Calculations with PW91 in SIESTA 5.4.2 yield the band gap, density of states near the Fermi level and mean nearest-neighbour distance of the 8 films with (11-20) faces in the table.

| crystal | crystal structure | film | band gap (eV) | DOS within 0.2 eV of the Fermi level (states/eV per atom) | mean nearest-neighbour distance (Å) |
|---|---|---|---|---|---|
| Zr2CN(11-20) | R-3m | 9.8 Å | 0.0 | 0.4 | 2.23 |
| LuMg(11-20) | – | 10 Å, Lu at the surface | 0.0 | 1.4 | 3.22 |
| Ti(11-20) | P6/mmm | 9.0 Å | 0.0 | 1.6 | 2.68 |
| CoCu(11-20) | WC type | 3.7 Å | 0.0 | 1.1 | 2.35 |
| IrRu(11-20) | R-3m | 4.1 Å | 0.0 | 1.2 | 2.55 |
| Lu2Mg3Sc(11-20) | – | 10 Å, Sc at the surface | 0.0 | 1.6 | 3.18 |
| NiAs(11-20) | – | 7 Å, Ni at the surface | 0.0 | 0.6 | 2.36 |
| Lu2YMg3(11-20) | – | 10 Å, Y at the surface | 0.0 | 1.5 | 3.23 |

Crystals with a higher density of states near the Fermi level tend to have a larger mean nearest-neighbour distance as well. An exception is Ti(11-20): its density of states near the Fermi level is higher than that of LuMg(11-20) (1.6 states/eV per atom against 1.4 states/eV per atom), yet its mean nearest-neighbour distance is smaller (2.68 Å against 3.22 Å). In the table, the largest mean nearest-neighbour distance belongs to Lu2YMg3(11-20) (3.23 Å) and the smallest mean nearest-neighbour distance to Zr2CN(11-20) (2.23 Å).